Calculations with rev-vdW-DF2 in VASP 6.6.1 gave the mean nearest-neighbour distance and band gap of 12 crystals of space group C2. The table below shows the results.

```
crystal	mean nearest-neighbour distance (Å)	band gap (eV)
NiSnP2Se6	2.35	0.00
FeCoP2S6	2.11	0.00
Ti2MoSn2Se10	2.58	0.00
AgWP2Se6	2.33	0.00
TiMnIr2Br12	2.50	0.43
Si3GeP4Br4	2.23	0.64
Sb2I2F11	2.01	0.00
CrCuP2S6	2.13	0.66
MnCrP2S6	2.15	0.00
CrAgP2Se6	2.33	0.53
SiGeP2Br2	2.23	0.68
NiRhAs2Se6	2.46	0.00
```

The band gap does not follow the mean nearest-neighbour distance in any clear way here. The mean nearest-neighbour distance of CrCuP2S6 and MnCrP2S6 is nearly the same (2.13 Å and 2.15 Å). Their band gap values, 0.66 eV and 0.00 eV, are clearly apart. The mean nearest-neighbour distance of Ti2MoSn2Se10 is 2.58 Å. This is the largest value in the table. The mean nearest-neighbour distance of Sb2I2F11 is the smallest, at 2.01 Å. Not every crystal listed here is known to be possible to make. Calculations of this kind cannot decide this, and some of the crystals exist only on paper.